The values in this table are calculated density of states near the Fermi level and maximum atomic spin moment for 11 point defects in crystals that contain nickel, obtained with r2SCAN as implemented in VASP. All calculations use crystal structures relaxed previously with PBEsol.

| crystal | crystal structure | defect | DOS within 0.4 eV of the Fermi level (states/eV per atom) | max. spin moment of an atom (μB) |
|---|---|---|---|---|
| NiO | rock salt | 25% Li | 0.214 | 1.488 |
| Al3CoNiIr | P4mm | Ir-on-Co antisite, cell of 24 atoms | 0.288 | 0.855 |
| NiAg2O2 | R-3m | 7.14% N | 0.326 | 0.914 |
| MnNiSb | half-Heusler | Sb vacancy, cell of 23 atoms | 0.335 | 3.998 |
| Al4Co2NiIr | Pmm2 | Al vacancy (next to 2 Co, 4 Ir and 2 Ni), cell of 31 atoms | 0.354 | 0.715 |
| FeNiB2 | C2/m | N interstitial, cell of 25 atoms | 0.404 | 1.435 |
| NiAuO2 | P-4m2 | 25% Cl | 0.434 | 1.140 |
| Co2NiS4 | spinel | Cr-doped, cell of 28 atoms | 0.477 | 2.698 |
| MnNi2Sb | Heusler | Sb vacancy, cell of 31 atoms | 0.519 | 4.005 |
| VCo4Ni3Si4 | Pm | 25% Cu | 0.536 | 1.064 |
| Al4Co3Ni2Ru3 | P2/m | 16.7% Pd | 0.751 | 1.428 |

At 0.751 states/eV per atom, the density of states near the Fermi level of Al4Co3Ni2Ru3 with 16.7% Pd is the highest in the table. The lowest is that of NiO with 25% Li, at 0.214 states/eV per atom. Within this table, the density of states near the Fermi level does not follow the maximum atomic spin moment in any clear way.